Table of maximum atomic spin moment and work function for films with (110) faces that contain cobalt

This table contains maximum atomic spin moment and work function of 12 films with (110) faces that contain cobalt, computed at the PBE level with GPAW. All structures had previously been relaxed using PBEsol.

```
crystal	crystal structure	film	max. spin moment of an atom (μB)	work function (eV)
Fe3Co5Pt2(110)	–	10 Å, Pt at the surface	2.7	5.4
CoPt(110)	P4/mmm	9.4 Å	2.0	5.1
CoSi(110)	CsCl type	11.7 Å	0.6	4.8
FeCo2Ge(110)	Heusler	8.0 Å	2.9	4.7
MnCo(110)	CsCl type	9.9 Å	3.1	4.7
Al2CoAg(110)	–	8 Å, Al at the surface	0.0	4.7
MnCo2Ge(110)	Heusler	6.0 Å	3.3	4.6
Al2Fe3Co5(110)	–	10 Å, Al at the surface	2.7	4.6
MnBe2Co(110)	Heusler	3.7 Å	3.2	4.5
InFeCo2(110)	Heusler	8.3 Å	2.7	4.4
FeCo(110)	CsCl type	9.9 Å	2.8	4.1
Co(110)	fcc	4.9 Å	1.8	3.4
```

In these data, the work function gives no clear indication of the maximum atomic spin moment. The 3 crystals that contain manganese have a mean maximum atomic spin moment of 3.2 μB, against 2.0 μB for the remaining crystals. MnCo2Ge(110) shows the largest maximum atomic spin moment of the table and Al2CoAg(110) the smallest.